Table of lattice parameter c and lattice parameter b for 14 crystals of space group P2_1 that contain nitrogen. The calculations were done in VASP with PBE.

```
crystal,c (Å),b (Å)
Al2GaSbN2,6.147,5.62
Al2GaPN2,5.864,5.47
ZrHfTi2N2,6.328,5.15
TiSiN2O,5.691,5.07
HfSiN2O,5.961,5.12
YAlInN3,6.101,5.40
Mg2SiGeN4,6.582,5.11
MgZnSi2N4,6.397,5.06
YAlBN3,5.455,4.85
ZrSiN2O,6.009,5.11
YScAlN3,6.165,5.05
Mg2SiSnN4,6.758,5.19
Al2GaAsN2,5.940,5.53
YAlGaN3,5.907,5.22
```

Of all crystals in the table, Mg2SiSnN4 has the largest lattice parameter c (6.758 Å) and YAlBN3 the smallest lattice parameter c (5.455 Å). Sorting by lattice parameter b leaves the lattice parameter c column without any clear trend. Down the group the lattice parameter c goes up step by step, as Al2GaPN2 5.864 Å, Al2GaAsN2 5.940 Å, Al2GaSbN2 6.147 Å shows.